# Crystals that contain zirconium compared by densities of states near the Fermi level

Calculated values only: densities of states near the Fermi level of 10 crystals that contain zirconium, obtained with VASP 6.6.1 at the r2SCAN level. Structures used here were first relaxed at the LDA level. Unlike the other columns, the mean atomic mass needs no calculation, only the formula.

```
crystal,structure,DOS within 0.2 eV of the Fermi level (states/eV per atom),mean atomic mass (u)
ZrHgIr4,F-43m,0.838,176.78
ZrInIr4,F-43m,0.706,162.49
ZrZnIr4,F-43m,0.732,154.25
BaZrAg2Sb4,P4mm,0.341,116.42
ZrHf2C3,Immm,0.122,80.71
ZrTiW2Si4,Pmm2,0.384,77.39
ZrHfNi2Si4,Pm,0.236,62.43
Zr2TiN3,P-3m1,0.323,45.39
ZrTiSi4,Amm2,0.204,41.91
ZrB2,P6/mmm,0.097,37.61
```

At 0.838 states/eV per atom, the density of states near the Fermi level of ZrHgIr4 is the highest in the set, while ZrB2 sits at the bottom with 0.097 states/eV per atom. Sorting by density of states near the Fermi level puts the crystals roughly, but not strictly, in order of rising mean atomic mass. Compare Zr2TiN3 with ZrHf2C3. The density of states near the Fermi level of Zr2TiN3 is 0.323 states/eV per atom, that of ZrHf2C3 0.122 states/eV per atom, and yet the mean atomic mass of Zr2TiN3 (45.39 u) is lower than that of ZrHf2C3 (80.71 u). Splitting the table, the 3 crystals that contain iridium give a mean density of states near the Fermi level of 0.759 states/eV per atom, and the remaining ones 0.244 states/eV per atom.